Computed surface energy and minimum direct gap for films with (11-20) faces

Calculations with PBEsol in Quantum ESPRESSO 7.5 were carried out for 12 films with (11-20) faces. The resulting surface energy and minimum direct gap are summarized in the table.

```
crystal          crystal structure    film  surface energy (J/m²)  minimum direct gap (eV)
CsBrF6(11-20)                  R-3  11.9 Å                  0.064                     3.85
HgZnTe2(11-20)                 R3m   8.9 Å                  0.207                     1.09
ZnTe(11-20)               wurtzite   6.4 Å                  0.314                     2.27
GeSnTeSe(11-20)                R3m   8.4 Å                  0.322                     0.68
Zn4CdSe5(11-20)                R3m   6.1 Å                  0.402                     1.80
Mg2Zn3S5(11-20)                R3m   5.8 Å                  0.566                     2.77
GaP(11-20)                wurtzite   5.7 Å                  0.838                     1.45
ZnGaTlO4(11-20)                R3m   8.5 Å                  0.895                     0.63
MgSnO3(11-20)                  R-3   7.9 Å                  1.598                     1.42
GaN(11-20)                    R-3m   9.4 Å                  1.682                     0.56
HfSiC2(11-20)               P6_3mc   5.0 Å                  1.949                     0.23
ZnSiN2(11-20)                 R-3m   7.1 Å                  2.344                     0.28
```

Across the table, a larger minimum direct gap mostly coincides with a lower surface energy. An exception to this tendency is provided by Mg2Zn3S5(11-20) and HgZnTe2(11-20): Mg2Zn3S5(11-20) has the larger minimum direct gap of the two (2.77 eV against 1.09 eV), yet its surface energy (0.566 J/m²) is higher than that of HgZnTe2(11-20) (0.207 J/m²). The highest surface energy in the table is found for ZnSiN2(11-20) (2.344 J/m²), and the lowest surface energy for CsBrF6(11-20) (0.064 J/m²).